## Crystals that contain gallium compared by estimated Vickers hardness, minimum optical phonon frequency and Poisson's ratio

Each row of the table is one of 9 crystals that contain gallium, and the columns give the estimated Vickers hardness, minimum optical phonon frequency and Poisson's ratio. These values were obtained by calculation with PET-OMat-S in UPET.

| crystal | estimated Vickers hardness (GPa) | min. optical phonon at Γ (cm⁻¹) | Poisson's ratio |
|---|---|---|---|
| AlGa4Sb2As3 (R3m) | 4.8 | 35.6 | 0.2436 |
| Al6GaSb7 (I-4m2) | 4.3 | 38.8 | 0.2567 |
| GaIn5As6 (Cm) | 4.0 | 41.7 | 0.2726 |
| Ga3In3As4P2 (Cm) | 4.7 | 42.0 | 0.2623 |
| AlGa4AsP4 (Imm2) | 7.1 | 68.1 | 0.2370 |
| AlGaSbP (Pmm2) | 5.4 | 75.3 | 0.2488 |
| Ga5P4N (Imm2) | 8.3 | 80.7 | 0.2290 |
| AlGa2N3 (P3m1) | 17.0 | 124.6 | 0.2349 |
| AlGaB2N4 (Pm) | 19.2 | 188.1 | 0.2699 |

There is a tendency here, though not a strict law. A higher minimum optical phonon frequency generally goes with a higher estimated Vickers hardness. GaIn5As6 and AlGa4Sb2As3 run against this tendency. GaIn5As6 has the higher minimum optical phonon frequency of the two (41.7 cm⁻¹ and 35.6 cm⁻¹), while its estimated Vickers hardness is lower (4.0 GPa and 4.8 GPa). A mean minimum optical phonon frequency of 131.1 cm⁻¹ for the 3 crystals that contain nitrogen stands against 50.2 cm⁻¹ for all the others.

We cannot tell from these calculations whether all of the crystals can be made. Some of them exist only on paper.